### Calculated distance to the site's neighbours and substitution energy for zinc-doped crystals that contain antimony

Here we look at 10 zinc-doped crystals that contain antimony. Their distance to the site's neighbours and substitution energy were calculated with MACE-MPA-0 in MACE and are given in the table.

```
crystal       crystal structure                             defect  mean distance to neighbours (Å)  substitution energy (eV)
Al2Ga2SbAs3                Amm2         Zn-doped, cell of 48 atoms                            2.511                      0.40
Ga2In2SbAs3                  Pm         Zn-doped, cell of 32 atoms                            2.551                      0.04
AlGaSbAs                   Pmm2         Zn-doped, cell of 32 atoms                            2.571                      0.20
AlGa3Sb2As2               P-4m2         Zn-doped, cell of 32 atoms                            2.634                      0.21
AlSb                   wurtzite         Zn-doped, cell of 36 atoms                            2.665                      0.22
Al2In5Sb3As4                R3m         Zn-doped, cell of 42 atoms                            2.667                      0.10
AlBSb2                      R3m         Zn-doped, cell of 28 atoms                            2.676                     -1.49
AlIn3BiSb3                  R3m         Zn-doped, cell of 32 atoms                            2.744                      0.04
Sb2Te2S                       –  Zn-doped, sheet, cell of 30 atoms                            3.177                     -0.21
LaAgPbSb                 P4/nmm         Zn-doped, cell of 32 atoms                            3.229                     -0.12
```

On the whole, the distance to the site's neighbours goes down as the substitution energy goes up: where the substitution energy is higher, the distance to the site's neighbours tends to be smaller. Zn-doped AlSb and Zn-doped Ga2In2SbAs3 go against this. Although Zn-doped AlSb has the higher substitution energy of the two, 0.22 eV against 0.04 eV, its distance to the site's neighbours is larger, 2.665 Å against 2.551 Å. The tendency does not hold for Zn-doped LaAgPbSb and Zn-doped AlBSb2 either. The substitution energy is higher for Zn-doped LaAgPbSb (-0.12 eV) than for Zn-doped AlBSb2 (-1.49 eV), but the distance to the site's neighbours of Zn-doped LaAgPbSb is larger, 3.229 Å as opposed to 2.676 Å. Zn-doped LaAgPbSb has the largest distance to the site's neighbours here, 3.229 Å, while Zn-doped Al2Ga2SbAs3 has the smallest distance to the site's neighbours, 2.511 Å.